## Ionisation energy and band gap computed for a set of films with (010) faces

We ran r2SCAN calculations in the unnamed plane-wave code on 10 films with (010) faces and collected their ionisation energy and band gap in the table below.

| crystal | crystal structure | film | ionisation energy (eV) | band gap (eV) |
|---|---|---|---|---|
| Pb3Se2S(010) | Immm | 12.1 Å | 4.6 | 1.5 |
| AlGaInAs3(010) | – | 10 Å, As at the surface | 5.3 | 1.2 |
| CdGeN2(010) | Pna2_1 | 10.3 Å | 5.9 | 1.3 |
| SiGeSnN4(010) | P2_1/m | 6.3 Å | 6.1 | 1.0 |
| Al4GaAs5(010) | Cm | 4.0 Å | 5.8 | 2.2 |
| SiGe5(010) | Imm2 | 12.1 Å, H-capped | 4.5 | 1.1 |
| Ta2O5(010) | Pmmn | 6.6 Å | 5.9 | 2.4 |
| YSc3In3Bi2N9(010) | – | 7 Å, Bi at the surface | 3.8 | 0.9 |
| Sc3AlN4(010) | C2/m | 6.2 Å | 3.6 | 1.4 |
| InBiS2(010) | P2_1/m | 11.1 Å | 5.3 | 0.7 |

Plotting the ionisation energy against the band gap for this set gives no clear pattern. Of all the entries, Ta2O5(010) has the largest band gap, at 2.4 eV, and InBiS2(010) has the smallest, at 0.7 eV.